Minimum optical phonon frequency and formation energy in crystals that contain gallium

This table covers 11 crystals that contain gallium. It shows minimum optical phonon frequency and formation energy. Each value is a PET-OMAD-S result from UPET.

| crystal | structure | min. optical phonon at Γ (cm⁻¹) | formation energy (eV/atom) |
|---|---|---|---|
| AlGa5Sb6 | P3m1 | 27.99 | -0.12 |
| AlGaAsN | P-6m2 | -372.37 | 0.23 |
| ScGa3In2N6 | P3m1 | 52.31 | -0.54 |
| AlGaIn4Sb6 | P3m1 | 23.26 | -0.07 |
| Sc2AlGaN4 | P2/m | 150.67 | -1.39 |
| GaInB2N4 | I-4 | 193.40 | -0.55 |
| GaIn4P5 | I-4m2 | 53.86 | -0.23 |
| ZnGa2Te4 | I-4 | 57.90 | -0.33 |
| Ga2CdS4 | I-4 | 81.34 | -0.71 |
| Al2Ga2InSb5 | Cm | 40.53 | -0.11 |
| GaInTeSe | Fmmm | -30.67 | -0.36 |

The highest minimum optical phonon frequency belongs to GaInB2N4 (193.40 cm⁻¹). The lowest minimum optical phonon frequency belongs to AlGaAsN (-372.37 cm⁻¹). Look at formation energy and minimum optical phonon frequency side by side. A higher formation energy usually comes with a lower minimum optical phonon frequency. One exception is Al2Ga2InSb5 compared with GaInTeSe. The formation energy of Al2Ga2InSb5 is higher (-0.11 eV/atom against -0.36 eV/atom). Its minimum optical phonon frequency, 40.53 cm⁻¹, is still higher than the -30.67 cm⁻¹ of GaInTeSe. Check the table for negative frequencies first. Each one is an imaginary frequency. Its presence shows that the structure is not stable in this form.